For 13 films that contain antimony, the table gives the mean nearest-neighbour distance and surface energy as we calculate them with MACE-MPA-0, using MACE.

| crystal | crystal structure | film | mean nearest-neighbour distance (Å) | surface energy (J/m²) |
|---|---|---|---|---|
| BiSbTe3(100) | Immm | 4.6 Å | 2.8540 | 0.168 |
| AlInSbN(11-20) | P3m1 | 5.9 Å | 2.1199 | 0.370 |
| GaIn2Sb2As(010) | Cm | 9.0 Å | 2.6117 | 0.404 |
| In3Sb2As(11-20) | P3m1 | 6.8 Å | 2.7390 | 0.408 |
| AlBSbAs(11-20) | R3m | 5.8 Å | 2.1494 | 0.464 |
| NiSbS(001) | P2_13 | 6.0 Å | 2.3748 | 0.494 |
| KSbO3(11-20) | R-3 | 8.2 Å | 2.1097 | 0.588 |
| LaCuSbO(100) | P4/nmm | 4.1 Å | 2.3881 | 0.654 |
| Ni2SbAs(11-20) | P-6m2 | 11.3 Å | 2.4467 | 0.859 |
| Fe2SbAsS2(010) | P-1 | 10.8 Å | 2.2571 | 0.911 |
| RuSbS(001) | P2_1/c | 8.6 Å | 2.3895 | 0.959 |
| Ru3Sb(111) | Cu3Au type | 4.5 Å | 2.6332 | 1.253 |
| Nb5Sb4(001) | I4/m | 7.1 Å | 2.7862 | 1.487 |

BiSbTe3(100) gives the lowest surface energy we find in this table, 0.168 J/m², while Nb5Sb4(001) gives the highest surface energy, 1.487 J/m². We find no clear link between mean nearest-neighbour distance and surface energy here.